Computed density and effective electron mass for crystals of four elements

Table 1 lists the density and effective electron mass of 9 crystals of four elements, calculated at the LDA level with SIESTA. Slightly smaller volumes than measured are usual for LDA, and the densities are accordingly slightly too high.

```
crystal             density (g/cm³)  electron mass (mₑ)
ScAl6GaN8 (P1)                  3.7                 0.3
MgZnCd2S4 (Pm)                  4.2                 0.2
Al2InB3N6 (P3m1)                4.5                 1.1
GaIn3Se2S2 (P3m1)               5.2                 0.1
MgZnMo2O8 (P2)                  5.4                 1.4
Cd2SnPb2S5 (R3m)                6.8                 0.2
KLiTa2O6 (R3)                   7.1                 1.1
Ba2ZrPbO6 (P4/mmm)              7.5                 0.2
Ba2TaAlO6 (Fm-3m)               7.8                 0.8
```

Comparing the effective electron mass with the density across the table reveals no clear trend. Separating the 4 crystals that contain oxygen from the rest gives mean densities of 7.0 g/cm³ and 4.9 g/cm³, respectively.